# Calculated volume per atom, density and maximum zone-centre phonon frequency without LO shift of crystals of space group R3m

For 10 crystals of space group R3m, the volume per atom, density and maximum zone-centre phonon frequency without LO shift have been calculated with PET-OMAD-S, using UPET. The results are collected in the table below.

```
crystal      volume per atom (Å³)  density (g/cm³)  max. phonon at Γ, no LO shift (cm⁻¹)
In3B2N5                     11.57            6.257                               1229.77
Al5As2P2N                   19.22            3.117                                683.37
Hf2Ti2CN3                   10.56            9.961                                652.74
Mg2BeHg2Te5                 31.58            5.766                                460.00
Al4GaAs2P3                  21.36            3.268                                447.59
Li3GaIn                     16.58            4.113                                368.21
CdSnP2                      25.25            4.818                                332.59
Zn3Hg2TeS4                  22.96            6.171                                329.05
AlIn4Sb4As                  32.16            5.412                                308.96
Ga3InSb4                    30.01            5.610                                209.94
```

The highest density in the table belongs to Hf2Ti2CN3 (9.961 g/cm³), the lowest to Al5As2P2N (3.117 g/cm³). Within this set of crystals, the density gives no reliable indication of the volume per atom.

The density is obtained as the mean atomic mass divided by the volume per atom. With the mass in u and the volume in Å³, the quotient is multiplied by 1.6605 to give g/cm³. Although the density of In3B2N5 (6.257 g/cm³) is close to that of Zn3Hg2TeS4 (6.171 g/cm³), their volumes per atom differ markedly, at 11.57 Å³ and 22.96 Å³.